Below are 21 point defects in crystals that contain indium. For each, the table gives change in volume per atom, maximum gap near the Fermi level and distance to the site's neighbours, calculated with r2SCAN in the unnamed plane-wave code.

| crystal | crystal structure | defect | change in volume (%) | max. gap near the Fermi level (eV) | mean distance to neighbours (Å) |
|---|---|---|---|---|---|
| NbInO4 | P2/c | Se-doped, cell of 24 atoms | 7.16 | 2.7 | 2.47 |
| InCuO2 | R-3m | 6.25% S | 3.47 | 0.7 | 1.99 |
| YSc5In2N8 | R3m | S-doped, cell of 48 atoms | 2.18 | 1.0 | 2.51 |
| InAg2BSe4 | I-4 | Bi-doped, cell of 32 atoms | 1.78 | 0.4 | 2.37 |
| InP | zinc blende | Sb-doped, cell of 32 atoms | 1.53 | 0.5 | 2.71 |
| Mg2InAgTe4 | I-42m | Pb-doped, cell of 40 atoms | 1.08 | 0.9 | 3.01 |
| Al2Ga3InN6 | Cm | 25% Mn | 1.07 | 0.6 | 1.99 |
| AlIn3P4 | P-42m | 6.25% Se, −2.4% biaxial strain in the (001) plane | 0.93 | 1.6 | 2.66 |
| Ga4In3As2P5 | Cm | 11.1% Sn | 0.78 | 1.1 | 2.59 |
| YSc2InN4 | I-4m2 | C-doped, cell of 32 atoms | 0.72 | 0.6 | 2.34 |
| InAlN2 | I-42d | Sn-doped, cell of 32 atoms | 0.67 | 1.7 | 2.13 |
| Al2GaInN4 | P-42m | Ge-doped, +1% biaxial strain in the (001) plane, cell of 32 atoms | 0.51 | 2.2 | 1.92 |
| AlGa2InAs4 | P-4m2 | Ge-doped, cell of 32 atoms | -0.31 | 0.7 | 2.51 |
| InAs | zinc blende | 3.7% Re | -0.65 | 0.2 | 2.42 |
| AlGaIn2N4 | Cm | 25% Si | -0.71 | 1.1 | 1.79 |
| In6As5P | P3m1 | Ga-doped, cell of 48 atoms | -0.91 | 0.2 | 2.48 |
| InAgSe2 | I-42d | Ga-doped, cell of 40 atoms | -1.20 | 0.4 | 2.43 |
| CuInS2 | I-42d | 12.5% Li | -1.48 | 0.7 | 2.41 |
| GaIn3P4 | Cm | Zn-doped, cell of 32 atoms | -1.75 | 1.2 | 2.37 |
| InCuTe2 | I-42d | S-doped, cell of 32 atoms | -2.10 | 0.4 | 2.44 |
| In2CdO4 | spinel | 25% Ga | -4.75 | 1.6 | 2.04 |

Compare Se-doped NbInO4 with S-doped YSc5In2N8. Their distance to the site's neighbours values, 2.47 Å and 2.51 Å, nearly match. Their maximum gap near the Fermi level values, 2.7 eV and 1.0 eV, clearly do not. Knowing the distance to the site's neighbours of a crystal here does not help predict its maximum gap near the Fermi level. Group the crystals by whether they contain oxygen. There are 3 that do, with a mean maximum gap near the Fermi level of 1.7 eV. The others have a mean of 0.9 eV.